## Density, formation energy and mean nearest-neighbour distance for a set of crystals of three elements

Values of density, formation energy and mean nearest-neighbour distance for 6 crystals of three elements are given below. They were calculated with GPAW 26.7.0 at the PBEsol level.

```
crystal	structure	density (g/cm³)	formation energy (eV/atom)	mean nearest-neighbour distance (Å)
TaCo4Mo	F-43m	11.86	-0.13	2.464
Ag2PdSn	Heusler	10.57	-0.11	2.823
Hg6Te5Se	P3m1	7.91	-0.17	2.779
TiMoGe4	P4/mmm	7.91	-0.33	2.706
LaCo2B2	I4/mmm	7.18	-0.51	2.187
Ti2CN	Pmm2	5.25	-1.44	2.116
```

Ag2PdSn and Ti2CN mark the two ends of the formation energy range. The value is −0.11 eV/atom for Ag2PdSn and −1.44 eV/atom for Ti2CN. A higher density tends to go with a higher formation energy. This is a tendency, not a strict rule. Compare TaCo4Mo with Ag2PdSn. The density is 11.86 g/cm³ for TaCo4Mo and 10.57 g/cm³ for Ag2PdSn. The formation energy is −0.13 eV/atom for TaCo4Mo and −0.11 eV/atom for Ag2PdSn, so TaCo4Mo has the lower formation energy despite its higher density.